The 17 films with (11-20) faces in the table come with their ionisation energy, electron affinity and minimum direct gap. These are HSE06@PBE results from GPAW 26.7.0. All calculations start from structures relaxed with PBEsol.

| crystal | crystal structure | film | ionisation energy (eV) | electron affinity (eV) | minimum direct gap (eV) |
|---|---|---|---|---|---|
| Ba2CaF6(11-20) | P-3m1 | 8.5 Å | 8.3 | 0.727 | 7.543 |
| InAlN2(11-20) | R3m | 6.6 Å | 6.1 | 4.072 | 2.204 |
| Al2AsP(11-20) | P3m1 | 7.9 Å | 6.1 | 3.629 | 2.456 |
| AlBAsN(11-20) | R3m | 8.1 Å | 5.2 | 3.851 | 1.606 |
| AlP(11-20) | wurtzite | 9.7 Å | 6.3 | 3.653 | 2.677 |
| Mg2Zn2Se3O(11-20) | – | 8 Å, O at the surface | 6.4 | 3.140 | 3.231 |
| B2PN(11-20) | – | 7 Å, P at the surface | 5.4 | 4.433 | 1.749 |
| CdS(11-20) | wurtzite | 10.3 Å | 6.7 | 4.046 | 2.671 |
| Ga2AsP(11-20) | R3m | 5.9 Å | 5.5 | 4.688 | 1.146 |
| MgZn2CdS4(11-20) | P3m1 | 5.9 Å | 6.9 | 3.236 | 3.623 |
| CdTe(11-20) | wurtzite | 9.2 Å | 5.8 | 3.447 | 2.370 |
| GaAlN2(11-20) | – | 8 Å, Al at the surface | 6.6 | 3.163 | 3.424 |
| Li2NbBiO6(11-20) | R-3 | 5.2 Å | 8.0 | 5.318 | 2.684 |
| AlGa2P3(11-20) | P3m1 | 7.7 Å | 5.9 | 4.003 | 2.278 |
| SiC(11-20) | wurtzite | 9.2 Å, H-capped | 5.7 | 1.886 | 3.817 |
| Al2GaInN4(11-20) | P3m1 | 8.1 Å | 6.2 | 3.793 | 2.411 |
| ZnTe(11-20) | wurtzite | 6.4 Å | 5.9 | 3.253 | 3.077 |

On the whole, the electron affinity is smaller in crystals whose minimum direct gap is larger. Compare Li2NbBiO6(11-20) (minimum direct gap 2.684 eV, electron affinity 5.318 eV) with AlBAsN(11-20) (minimum direct gap 1.606 eV, electron affinity 3.851 eV). Here the crystal with the larger minimum direct gap has the larger electron affinity. Likewise, CdS(11-20) and CdTe(11-20) do not follow the tendency. The minimum direct gap is larger for CdS(11-20) (2.671 eV) than for CdTe(11-20) (2.370 eV). The electron affinity of CdS(11-20) is nonetheless larger (4.046 eV vs. 3.447 eV). Averaged over the 3 crystals that contain arsenic, the minimum direct gap is 1.736 eV. For the rest it is 3.126 eV. Ba2CaF6(11-20) has the largest minimum direct gap here (7.543 eV). Ga2AsP(11-20) has the smallest (1.146 eV).